## Calculated effective hole mass and band gap of crystals of space group I4_1md

VASP was used with r2SCAN to calculate the effective hole mass and band gap of the 6 crystals of space group I4_1md tabulated below. The crystal structures had been relaxed beforehand with PBE, not with the method used for these calculations. Mean atomic masses are included for reference and are derived from the formulae, not from the calculations.

```json
[
  {"crystal": "LuTaO4", "hole mass (mₑ)": 3.14, "band gap (eV)": 3.8, "mean atomic mass (u)": 70},
  {"crystal": "YTaO4", "hole mass (mₑ)": 2.14, "band gap (eV)": 3.8, "mean atomic mass (u)": 56},
  {"crystal": "ScTaO4", "hole mass (mₑ)": 2.22, "band gap (eV)": 3.6, "mean atomic mass (u)": 48},
  {"crystal": "VSnO4", "hole mass (mₑ)": 3.10, "band gap (eV)": 0.4, "mean atomic mass (u)": 39},
  {"crystal": "SnSiO4", "hole mass (mₑ)": 1.46, "band gap (eV)": 2.8, "mean atomic mass (u)": 35},
  {"crystal": "TiSiO4", "hole mass (mₑ)": 1.58, "band gap (eV)": 2.0, "mean atomic mass (u)": 23}
]
```

The mean band gap is 3.7 eV for the 3 crystals that contain tantalum and 1.7 eV for those that do not. On the whole, mean atomic mass and band gap rise together: where the mean atomic mass is higher, the band gap tends to be larger as well. The trend does not hold for VSnO4 and SnSiO4. Although VSnO4 has the higher mean atomic mass of the two (39 u versus 35 u), its band gap of 0.4 eV is smaller than that of SnSiO4 (2.8 eV).